Data set of crystals of three elements: mean nearest-neighbour distance and minimum direct gap

The mean nearest-neighbour distance and minimum direct gap listed here for 7 crystals of three elements are calculated values. We obtained them with PBE in CP2K. Unlike the other columns, the mean atomic mass does not come from the calculations but from the formula of each crystal.

| crystal | structure | mean atomic mass (u) | mean nearest-neighbour distance (Å) | minimum direct gap (eV) |
|---|---|---|---|---|
| Cu7AuO4 | P2/m | 59 | 1.89 | 0.2 |
| ZnGeN2 | P2_1/c | 42 | 1.92 | 1.4 |
| PtPbF6 | R-3m | 65 | 2.07 | 2.0 |
| Li4PCl | R-3m | 16 | 2.46 | 0.8 |
| KS3Br | R3m | 43 | 2.54 | 1.6 |
| YAlSe3 | R3c | 71 | 2.61 | 1.5 |
| Sr2Cl2O | Cmmm | 52 | 2.73 | 3.8 |

As a rule, the minimum direct gap is larger where the mean nearest-neighbour distance is larger. This is a tendency, not a strict law. YAlSe3 and PtPbF6 are an example where the tendency fails: the mean nearest-neighbour distance of YAlSe3 is larger (2.61 Å against 2.07 Å), and still its minimum direct gap, 1.5 eV, is smaller than the 2.0 eV found for PtPbF6. The mean nearest-neighbour distance ranges from 1.89 Å for Cu7AuO4 to 2.73 Å for Sr2Cl2O.